### Calculated values of longitudinal speed of sound, elastic constant C33 and elastic constant C44 for crystals of space group P-6m2 that contain nitrogen

For 11 crystals of space group P-6m2 that contain nitrogen, the longitudinal speed of sound, elastic constant C33 and elastic constant C44 were calculated with PBEsol using the unnamed code. The results are given in the table below.

| crystal | longitudinal speed of sound (km/s) | C33 (GPa) | C44 (GPa) |
|---|---|---|---|
| TiMo3N4 | 8.9 | 752.1 | 244 |
| Nb3MoN4 | 8.2 | 639.1 | 158 |
| Ti2Ta2VN5 | 7.8 | 830.3 | 176 |
| Zr2Mo3N5 | 8.0 | 688.3 | 124 |
| HfVN2 | 6.8 | 622.8 | 126 |
| HfNb2VN4 | 7.7 | 642.2 | 157 |
| V2W3N5 | 7.4 | 838.4 | 194 |
| TaNb3N4 | 7.9 | 661.5 | 216 |
| Ta3VN4 | 7.2 | 865.6 | 247 |
| Ta2Nb2VN5 | 7.8 | 841.5 | 240 |
| Nb2VCN2 | 8.7 | 833.2 | 171 |

The highest elastic constant C44 in the set belonged to Ta3VN4, at 247 GPa, while Zr2Mo3N5 had the lowest elastic constant C44, at 124 GPa. Crystals with a higher elastic constant C44 generally had a higher elastic constant C33, although the trend was not strict. The trend was broken by TiMo3N4 and V2W3N5: although the elastic constant C44 was higher for TiMo3N4 (244 GPa) than for V2W3N5 (194 GPa), the elastic constant C33 of TiMo3N4 was lower, at 752.1 GPa against 838.4 GPa.